Table of shear modulus, mean nearest-neighbour distance and formation energy: crystals that contain gallium

The shear modulus, mean nearest-neighbour distance and formation energy below were calculated for 15 crystals that contain gallium with PBE, using the unnamed plane-wave code.

```
crystal,shear modulus (GPa),mean nearest-neighbour distance (Å),formation energy (eV/atom)
AlGaIn2Sb4 (P3m1),23,2.7562,-0.116
GaInHgTe4 (I-4),13,2.7300,-0.299
Al2GaSb2As (P3m1),32,2.5853,-0.239
Ga2InAs2P (P3m1),35,2.4962,-0.292
Ga3InS6 (R3),23,2.4292,-0.499
Al2Ga2InP5 (Imm2),44,2.4064,-0.462
Al2GaIn3N6 (C2/m),111,2.1597,-0.104
Y3GaN4 (P-43m),33,2.1394,-1.063
Sr2GaSbO6 (P4/mmm),89,2.1174,-2.132
GaIn2N3 (Cmc2_1),64,2.0734,-0.034
Ga2In3N5 (R3m),62,2.0480,-0.028
ZnGaTlO4 (R3m),45,2.0235,-1.270
AlGaIn2O6 (Pm),78,1.9730,-1.951
AlGaO3 (R32),111,1.9132,-2.376
Be2AlGa3O8 (Pm),53,1.7385,-2.256
```

For the 5 crystals that contain oxygen, the mean shear modulus comes to 75 GPa. The remaining crystals give 44 GPa. A higher shear modulus tends to go with a smaller mean nearest-neighbour distance. Compare Al2GaIn3N6 with Be2AlGa3O8. With 111 GPa, Al2GaIn3N6 has the higher shear modulus (against 53 GPa), yet its mean nearest-neighbour distance of 2.1597 Å is larger than the 1.7385 Å of Be2AlGa3O8.